# Computed density, minimum optical phonon frequency and mean nearest-neighbour distance for crystals of three elements

Listed below are 9 crystals of three elements with their density, minimum optical phonon frequency and mean nearest-neighbour distance, all calculated with revTPSS using VASP.

| crystal | density (g/cm³) | min. optical phonon at Γ (cm⁻¹) | mean nearest-neighbour distance (Å) |
|---|---|---|---|
| Lu4Bi3P (Pm-3m) | 10.4 | 23.22 | 3.005 |
| BaPbO3 (cubic perovskite) | 8.0 | 64.65 | 2.343 |
| LuAgS2 (R-3m) | 7.6 | 63.42 | 2.658 |
| InBN2 (P-4m2) | 6.3 | 231.02 | 1.783 |
| SnSiO4 (Cmmm) | 5.8 | 129.74 | 1.844 |
| Ga2SbAs (P-4m2) | 5.4 | 58.69 | 2.530 |
| In2AsP (P-4m2) | 5.1 | 53.76 | 2.591 |
| SrTiO3 (cubic perovskite) | 5.0 | 117.54 | 2.128 |
| Li2ClF (P4/mmm) | 2.2 | -247.22 | 2.308 |

The highest minimum optical phonon frequency in the table belongs to InBN2, at 231.02 cm⁻¹, and the lowest to Li2ClF, at -247.22 cm⁻¹. A larger mean nearest-neighbour distance mostly goes with a lower minimum optical phonon frequency in this table.

LuAgS2 and Li2ClF are one exception to this tendency: LuAgS2 has the larger mean nearest-neighbour distance (2.658 Å against 2.308 Å), yet its minimum optical phonon frequency is higher (63.42 cm⁻¹ against -247.22 cm⁻¹). A similar mean nearest-neighbour distance does not imply a similar minimum optical phonon frequency: BaPbO3 and Li2ClF have mean nearest-neighbour distances of 2.343 Å and 2.308 Å but minimum optical phonon frequencies of 64.65 cm⁻¹ and -247.22 cm⁻¹. In the table of phonon frequencies, imaginary modes are listed as negative numbers. Such modes indicate that the structure is unstable in the given form.